Computed density and formation energy for a set of crystals that contain selenium

The following table holds the density and formation energy of 12 crystals that contain selenium. The values come from calculations in GPAW with WC.

| crystal | density (g/cm³) | formation energy (eV/atom) |
|---|---|---|
| Cu2AgPSe4 (I-42m) | 5.650 | -0.119 |
| Ca2MgSe3 (P-3m1) | 3.999 | -1.785 |
| Ga2TeSe2 (I4_1md) | 4.978 | -0.475 |
| Mg3HgSe2S2 (P3m1) | 4.098 | -1.031 |
| BaTiSe3 (Amm2) | 5.551 | -1.461 |
| CdCuAgSiSe4 (I-4) | 5.557 | -0.334 |
| CdCu2GeSe4 (I-42m) | 5.729 | -0.320 |
| SnSe (CsCl type) | 7.006 | -0.234 |
| PbSe (CsCl type) | 9.363 | -0.334 |
| CdHgSeS (P3m1) | 6.553 | -0.400 |
| ZnCdHgSe3 (Imm2) | 6.451 | -0.469 |
| GaInCdSe4 (P222) | 5.428 | -0.554 |

Of all entries, Cu2AgPSe4 has the highest formation energy (-0.119 eV/atom) and Ca2MgSe3 the lowest formation energy (-1.785 eV/atom). Ordering the crystals by formation energy shows that the density is generally higher where the formation energy is higher. Compared with PbSe, Cu2AgPSe4 has a higher formation energy (-0.119 eV/atom against -0.334 eV/atom) but a density that is lower (5.650 g/cm³ against 9.363 g/cm³). This pair runs against the tendency. Likewise, CdCuAgSiSe4 has a higher formation energy than ZnCdHgSe3 (-0.334 eV/atom against -0.469 eV/atom) and still shows a lower density (5.557 g/cm³ against 6.451 g/cm³). Splitting the table gives 3 crystals that contain copper, with a mean formation energy of -0.258 eV/atom. The other crystals average -0.749 eV/atom.